### Calculated mean nearest-neighbour distance and surface energy for films that contain palladium

Below you'll find mean nearest-neighbour distance and surface energy of 9 films that contain palladium, as calculated with LDA in Quantum ESPRESSO 7.5.

```json
[
  {"crystal": "PdSe2(001)", "crystal structure": "Pa-3", "film": "9.2 Å", "mean nearest-neighbour distance (Å)": 2.44, "surface energy (J/m²)": 0.457},
  {"crystal": "Ag2PdSn(100)", "crystal structure": "Pmmn", "film": "4.6 Å", "mean nearest-neighbour distance (Å)": 2.68, "surface energy (J/m²)": 1.056},
  {"crystal": "HgPd(110)", "crystal structure": "P4/mmm", "film": "12.7 Å", "mean nearest-neighbour distance (Å)": 2.77, "surface energy (J/m²)": 1.199},
  {"crystal": "Pd2Pt4Ge3(010)", "crystal structure": "Amm2", "film": "5.8 Å", "mean nearest-neighbour distance (Å)": 2.47, "surface energy (J/m²)": 1.771},
  {"crystal": "CoNi2Pd3(100)", "crystal structure": "C2/m", "film": "6.4 Å", "mean nearest-neighbour distance (Å)": 2.49, "surface energy (J/m²)": 1.895},
  {"crystal": "PdSi(001)", "crystal structure": "Pnma", "film": "12.1 Å", "mean nearest-neighbour distance (Å)": 2.40, "surface energy (J/m²)": 1.916},
  {"crystal": "CoPdO2(11-20)", "crystal structure": "R-3m", "film": "4.2 Å", "mean nearest-neighbour distance (Å)": 1.84, "surface energy (J/m²)": 2.062},
  {"crystal": "NiPd(10-10)", "crystal structure": "R-3m", "film": "6.1 Å", "mean nearest-neighbour distance (Å)": 2.43, "surface energy (J/m²)": 2.231},
  {"crystal": "Co2Pd(11-20)", "crystal structure": "CdI2 type", "film": "5.1 Å", "mean nearest-neighbour distance (Å)": 2.35, "surface energy (J/m²)": 2.460}
]
```

By and large, the mean nearest-neighbour distance is smaller for crystals whose surface energy is higher. Not every crystal follows the trend. For HgPd(110) the surface energy is 1.199 J/m², higher than the 0.457 J/m² of PdSe2(001), and still its mean nearest-neighbour distance (2.77 Å) is larger than that of PdSe2(001) (2.44 Å). Of all entries, HgPd(110) shows the largest mean nearest-neighbour distance, 2.77 Å, and CoPdO2(11-20) the smallest, 1.84 Å.